Computed distance to the site's neighbours and change in volume per atom for mercury-doped crystals

The table lists the distance to the site's neighbours and change in volume per atom of 11 mercury-doped crystals, calculated with GFN1-xTB in tblite 0.8.0.

\begin{tabular}{lrrrr}
\hline
crystal & crystal structure & defect & mean distance to neighbours (Å) & change in volume (\%) \\
\hline
AlAs & Cmc2\_1 & Hg-doped, −1\% biaxial strain in the (10-10) plane, cell of 32 atoms & 2.6948 & 0.94 \\
AlGa2As2P & I-4m2 & Hg-doped, cell of 30 atoms & 2.6841 & 1.93 \\
Al2In5P7 & R3m & Hg-doped, cell of 42 atoms & 2.6678 & 0.80 \\
AlP & zinc blende & Hg-doped, cell of 32 atoms & 2.6529 & 1.08 \\
InAs & zinc blende & Hg-doped, cell of 32 atoms & 2.6418 & -0.42 \\
Al4AsP3 & Amm2 & Hg-doped, −1.2\% biaxial strain in the (001) plane, cell of 32 atoms & 2.6168 & 1.13 \\
InP & wurtzite & Hg-doped, cell of 48 atoms & 2.6036 & -0.19 \\
AlInP2 & R3m & Hg-doped, cell of 28 atoms & 2.5996 & -0.36 \\
Ga2In3As4P & R3m & Hg-doped, cell of 30 atoms & 2.5956 & 0.06 \\
GaInAsP & P3m1 & Hg-doped, cell of 32 atoms & 2.5841 & -0.21 \\
BAs & zinc blende & Hg-doped, cell of 32 atoms & 2.3736 & 5.73 \\
\hline
\end{tabular}

The change in volume per atom does not follow the distance to the site's neighbours in any clear way here. For the 6 crystals that contain indium, the mean change in volume per atom comes to −0.05 %. The remaining crystals average 2.16 %. Of all entries, Hg-doped BAs reaches the largest change in volume per atom (5.73 %), while Hg-doped InAs shows the smallest (−0.42 %).